Computed Poisson's ratio and longitudinal speed of sound for crystals of two elements

For 15 crystals of two elements, the Poisson's ratio and longitudinal speed of sound were calculated with PET-OMAD-S in UPET and are given below.

| crystal | structure | Poisson's ratio | longitudinal speed of sound (km/s) |
|---|---|---|---|
| SiO2 | P4_12_12 | -0.266 | 5.29 |
| In2Te5 | I4/m | 0.214 | 2.66 |
| VC | rock salt | 0.241 | 9.32 |
| CsCl | CsCl type | 0.256 | 2.77 |
| KBr | rock salt | 0.276 | 3.00 |
| WS3 | P6/mmm | 0.286 | 5.43 |
| MoO3 | Cmcm | 0.308 | 6.40 |
| ScRh3 | Cu3Au type | 0.310 | 5.43 |
| TaW3 | P2/m | 0.334 | 4.58 |
| LiPt7 | Fm-3m | 0.335 | 4.18 |
| CaCl2 | Pbcn | 0.350 | 4.38 |
| Cu5Pt | P2/m | 0.353 | 4.53 |
| Hg2Pd | P4/mmm | 0.357 | 3.01 |
| NbC | zinc blende | 0.378 | 6.67 |
| LaPb3 | Cu3Au type | 0.408 | 2.29 |

There is no clear relation between longitudinal speed of sound and Poisson's ratio in this table. The Poisson's ratio ranges from -0.266 for SiO2 to 0.408 for LaPb3.